## Minimum direct gaps of crystals that contain hafnium

We calculate the minimum direct gaps of 19 crystals that contain hafnium. We use PBEsol and run the calculations in GPAW. The table below shows the results. Before these calculations we relax all structures with PBE. The formula fixes the mean atomic mass. The calculations do not produce it.

```json
[
  {"crystal": "Zr3HfO8 (Pmmm)", "mean atomic mass (u)": 48.3, "minimum direct gap (eV)": 3.27},
  {"crystal": "Hf5GeN8 (Pm)", "mean atomic mass (u)": 76.9, "minimum direct gap (eV)": 1.32},
  {"crystal": "HfSiGeO6 (P2)", "mean atomic mass (u)": 41.7, "minimum direct gap (eV)": 4.47},
  {"crystal": "CaHfO3 (cubic perovskite)", "mean atomic mass (u)": 53.3, "minimum direct gap (eV)": 3.90},
  {"crystal": "BaSrHfSnO6 (I-4)", "mean atomic mass (u)": 61.8, "minimum direct gap (eV)": 3.69},
  {"crystal": "SrHf2PbO6 (P4/mmm)", "mean atomic mass (u)": 74.8, "minimum direct gap (eV)": 3.11},
  {"crystal": "HfTi3O8 (P-4m2)", "mean atomic mass (u)": 37.5, "minimum direct gap (eV)": 2.05},
  {"crystal": "BaSr2Hf3O9 (Cmmm)", "mean atomic mass (u)": 66.1, "minimum direct gap (eV)": 3.81},
  {"crystal": "HfTi3O8 (P2)", "mean atomic mass (u)": 37.5, "minimum direct gap (eV)": 2.68},
  {"crystal": "Sr3HfTi2O9 (P4/mmm)", "mean atomic mass (u)": 45.4, "minimum direct gap (eV)": 2.06},
  {"crystal": "ZrHfO4 (Pmmn)", "mean atomic mass (u)": 55.6, "minimum direct gap (eV)": 4.13},
  {"crystal": "Hf3TiO8 (P-43m)", "mean atomic mass (u)": 59.3, "minimum direct gap (eV)": 3.32},
  {"crystal": "Zr2HfO6 (I4/mmm)", "mean atomic mass (u)": 50.8, "minimum direct gap (eV)": 3.50},
  {"crystal": "BaSr2Hf4PbO12 (I4/mmm)", "mean atomic mass (u)": 71.3, "minimum direct gap (eV)": 3.60},
  {"crystal": "Sr2HfTiO6 (P4/m)", "mean atomic mass (u)": 49.8, "minimum direct gap (eV)": 2.65},
  {"crystal": "Sc2HfGeO7 (Cmc2_1)", "mean atomic mass (u)": 41.2, "minimum direct gap (eV)": 1.76},
  {"crystal": "HfSnO4 (P-4m2)", "mean atomic mass (u)": 60.2, "minimum direct gap (eV)": 1.83},
  {"crystal": "HfGeO4 (Cmmm)", "mean atomic mass (u)": 52.5, "minimum direct gap (eV)": 1.43},
  {"crystal": "MgHf2CdO6 (R3)", "mean atomic mass (u)": 59.0, "minimum direct gap (eV)": 3.46}
]
```

The minimum direct gap of HfSiGeO6 is 4.47 eV. This is the largest value here. The smallest value belongs to Hf5GeN8, at 1.32 eV. In this table the mean atomic mass and the minimum direct gap show no clear relation. A similar mean atomic mass does not mean a similar minimum direct gap. CaHfO3 has 53.3 u and HfGeO4 has 52.5 u, but the minimum direct gap is 3.90 eV for CaHfO3 and 1.43 eV for HfGeO4. Group the crystals. Those that contain germanium (4 of them) average 2.25 eV in minimum direct gap. The remaining ones average 3.14 eV.